The change in volume per atom, distance to the site's neighbours and substitution energy shown below were computed for 9 point defects in crystals that contain gallium using LDA in GPAW.

| crystal | crystal structure | defect | change in volume (%) | mean distance to neighbours (Å) | substitution energy (eV) |
|---|---|---|---|---|---|
| YTi2Ga4 | I4/mmm | Si-doped, cell of 28 atoms | −0.5 | 2.7247 | −0.2 |
| Ga5BP6 | P3m1 | S-doped, cell of 36 atoms | 0.1 | 2.3922 | 0.2 |
| GaP | R3m | Cd-doped, +1.6% biaxial strain in the (111) plane, cell of 32 atoms | 0.4 | 2.4907 | 1.2 |
| AlGaIn4As6 | P3m1 | Sn-doped, cell of 36 atoms | 0.8 | 2.6141 | 0.7 |
| LiMg2Ga | Heusler | Al-doped, cell of 32 atoms | 0.9 | 2.8414 | 0.9 |
| Al4GaP5 | I-4 | Si-doped, cell of 30 atoms | 0.9 | 2.4024 | 2.7 |
| AgGaS2 | I-42d | Mg-doped, cell of 32 atoms | 1.3 | 2.4468 | −1.1 |
| Ga2Cu | P4/mmm | Pt-doped, cell of 24 atoms | 1.3 | 2.6712 | −1.2 |
| GaCuSe2 | I-42d | Pb-doped, cell of 32 atoms | 2.7 | 2.7360 | 1.5 |

For these crystals, the change in volume per atom and the substitution energy appear to vary independently of one another. Of all entries, Si-doped Al4GaP5 shows the highest substitution energy and Pt-doped Ga2Cu the lowest. For the 3 entries that contain phosphorus, the mean substitution energy comes to 1.4 eV. The other entries average 0.1 eV.

All defects are taken to be neutral, with energies given for exchange of atoms with the pure elements.